The table below lists the gap between filled and empty levels and maximum atomic spin moment of 9 point defects in crystals that contain nitrogen, all calculated with PBE in CP2K. For the geometry, the structures were taken as relaxed earlier with LDA.

| crystal | crystal structure | defect | gap between filled and empty levels (eV) | max. spin moment of an atom (μB) |
|---|---|---|---|---|
| Si3Ge3N8 | C2 | Ga-doped, cell of 28 atoms | 0.000 | 0.1 |
| TiSiN2O | P2_1 | N vacancy (next to 1 Si and 2 Ti), cell of 29 atoms | 0.392 | 0.6 |
| Si3N4 | P6_3/m | C-doped, cell of 28 atoms | 0.493 | 0.8 |
| MgGeN2 | Pna2_1 | C-doped, cell of 32 atoms | 0.801 | 0.8 |
| GaB2AsN2 | Cm | N vacancy (4-fold site), cell of 35 atoms | 0.000 | 0.4 |
| NaCNO | R3m | Hg-doped, cell of 32 atoms | 0.085 | 0.7 |
| Mg2SiGeN4 | Pc | N vacancy (site 4 of 4), cell of 31 atoms | 0.386 | 0.4 |
| AlN | wurtzite | Al vacancy, cell of 35 atoms | 0.424 | 0.7 |
| MgSiN2 | Pna2_1 | C-doped, cell of 32 atoms | 0.507 | 0.7 |

If we average separately, the 3 crystals that contain magnesium reach a mean gap between filled and empty levels of 0.565 eV, and the rest reach 0.232 eV. One trend stands out: when the gap between filled and empty levels is larger, the maximum atomic spin moment is in most cases larger too. Not every pair follows it. Compare the N vacancy in TiSiN2O and Hg-doped NaCNO: the gap between filled and empty levels of the N vacancy in TiSiN2O is 0.392 eV, that of Hg-doped NaCNO is 0.085 eV, but for the maximum atomic spin moment we find 0.6 μB for the N vacancy in TiSiN2O and 0.7 μB for Hg-doped NaCNO, so the maximum atomic spin moment of the N vacancy in TiSiN2O is smaller.